This table records the defect formation energy, outward shift of the neighbours and maximum shift of a host atom obtained for 9 lutetium vacancies. All values were calculated with MACE-MPA-0 in MACE.

| crystal | crystal structure | defect | defect formation energy (eV) | mean outward shift of neighbours (Å) | max. shift of a host atom (Å) |
|---|---|---|---|---|---|
| LuPd3 | Cu3Au type | Lu vacancy, cell of 31 atoms | 1.3 | −0.046 | 0.05 |
| CsLuS2 | P6_3/mmc | Lu vacancy, cell of 31 atoms | 8.9 | 0.185 | 0.19 |
| Lu2CdSe4 | spinel | Lu vacancy, cell of 27 atoms | 6.9 | 0.009 | 0.10 |
| Lu2O3 | Ia-3 | Lu vacancy (site 2 of 2), cell of 39 atoms | 3.3 | 0.308 | 0.32 |
| Lu2CdS4 | spinel | Lu vacancy, cell of 27 atoms | 7.3 | 0.257 | 0.96 |
| RbLuSe2 | R-3m | Lu vacancy, cell of 27 atoms | 6.8 | 0.216 | 0.22 |
| LuAl2 | cubic Laves | Lu vacancy, cell of 23 atoms | 0.8 | 0.006 | 0.10 |
| LuAlO3 | Cm | Lu vacancy (7-fold site), cell of 29 atoms | 11.5 | 0.228 | 0.34 |
| Li2LuIn | Heusler | Lu vacancy, cell of 31 atoms | 0.3 | −0.310 | 0.31 |

A larger maximum shift of a host atom generally went together with a larger outward shift of the neighbours. The Lu vacancy in Li2LuIn was an exception when compared with the Lu vacancy in Lu2CdSe4. Its maximum shift of a host atom was larger, 0.31 Å against 0.10 Å, and yet its outward shift of the neighbours was smaller, −0.310 Å against 0.009 Å. The largest maximum shift of a host atom was found for the Lu vacancy in Lu2CdS4, at 0.96 Å. The smallest maximum shift of a host atom belonged to the Lu vacancy in LuPd3, at 0.05 Å.

Only neutral defects were considered, with energies for atoms exchanged with the pure elements.